The table below lists the lattice parameter c and volume per atom of 7 crystals of space group I4/mcm that contain sulfur, calculated with PET-OMAD-S in UPET.

| crystal | c (Å) | volume per atom (Å³) |
|---|---|---|
| InS | 6.56 | 24.02 |
| TlS | 6.80 | 25.18 |
| InTlS2 | 6.63 | 24.78 |
| GaTlS2 | 6.18 | 22.92 |
| ZnPbS2 | 6.43 | 20.25 |
| MgPbS2 | 6.62 | 21.14 |
| GaS | 5.96 | 19.91 |

Of the crystals listed, TlS has the largest lattice parameter c, at 6.80 Å, and GaS has the smallest, at 5.96 Å. There is a general tendency for the lattice parameter c to be larger when the volume per atom is larger. Against this tendency, the lattice parameter c of InS is smaller than that of MgPbS2, 6.56 Å as opposed to 6.62 Å, even though InS has the larger volume per atom of the two (24.02 Å³ as opposed to 21.14 Å³). In the series GaS 5.96 Å, InS 6.56 Å, TlS 6.80 Å, where one element is replaced by the next one down in the same group, the lattice parameter c rises at each step.